The maximum atomic spin moment and maximum shift of a host atom of 6 point defects in crystals that contain aluminium were obtained from PBE calculations run in GPAW, and the results are tabulated here.

```
crystal  crystal structure                                                                   defect  max. spin moment of an atom (μB)  max. shift of a host atom (Å)
Al2AsP                P3m1                      Al vacancy (next to 3 As and 1 P), cell of 35 atoms                              0.16                            0.2
Al5AsP4                I-4                                      Al-on-As antisite, cell of 40 atoms                              0.19                            0.2
AlN                 I4/mmm  N interstitial, −2% biaxial strain in the (001) plane, cell of 33 atoms                              0.13                            0.6
AlFe             CsCl type                                             Fe vacancy, cell of 31 atoms                              1.89                            0.1
AlAs              wurtzite                                        As interstitial, cell of 49 atoms                              0.11                            1.4
AlInAs2              P-4m2                                        As interstitial, cell of 33 atoms                              0.11                            1.3
```

Of the crystals in the table, the As interstitial in AlAs had the largest maximum shift of a host atom, at 1.4 Å, and the Fe vacancy in AlFe the smallest, at 0.1 Å. In most cases, a larger maximum atomic spin moment went with a smaller maximum shift of a host atom.